The table below gives the layer spacing, density of states near the Fermi level and energy above the bulk of 15 sheets that contain tellurium, all calculated with rev-vdW-DF2 in VASP.

| crystal | form | layer spacing (Å) | DOS within 0.2 eV of the Fermi level (states/eV per atom) | energy above the bulk (J/m²) |
|---|---|---|---|---|
| GeTeSe | 4 layers | 6.4474 | 0.71 | 0.4 |
| HfTaTe2S2 | 3 layers | 6.5040 | 0.51 | 0.4 |
| TiTe2 | 3 layers | 6.6004 | 0.50 | 0.5 |
| MnNiTe2 | 4 layers | 6.8830 | 0.49 | 0.5 |
| MnGe2Te4 | 2 layers | 13.4492 | 0.47 | 0.4 |
| HfCrTe2S2 | 2 layers | 6.3772 | 0.40 | 0.4 |
| SnTeS | 4 layers | 6.0582 | 0.39 | 0.4 |
| HfTiTe2Se2 | 2 layers | 6.4357 | 0.32 | 0.4 |
| TaPtTe5 | 2 layers | 6.7012 | 0.27 | 0.4 |
| HfSnTe2Se2 | 2 layers | 6.5415 | 0.22 | 0.3 |
| W2Te3S | 2 layers | 7.1413 | 0.21 | 0.3 |
| Hf3Te2Se3S | 2 layers | 6.3909 | 0.17 | 0.3 |
| HfSnTe2S2 | 2 layers | 6.4427 | 0.17 | 0.3 |
| CdSnTeSe | 2 layers | 8.1396 | 0.16 | 0.3 |
| Hf2TeSe2S | 2 layers | 6.3618 | 0.13 | 0.3 |

GeTeSe has the highest density of states near the Fermi level in the table, at 0.71 states/eV per atom, and Hf2TeSe2S the lowest, at 0.13 states/eV per atom. There is a general tendency for the density of states near the Fermi level to be higher where the energy above the bulk is higher. MnNiTe2 goes against this: its energy above the bulk is higher than that of GeTeSe (0.5 J/m² against 0.4 J/m²), yet its density of states near the Fermi level is lower (0.49 states/eV per atom against 0.71 states/eV per atom).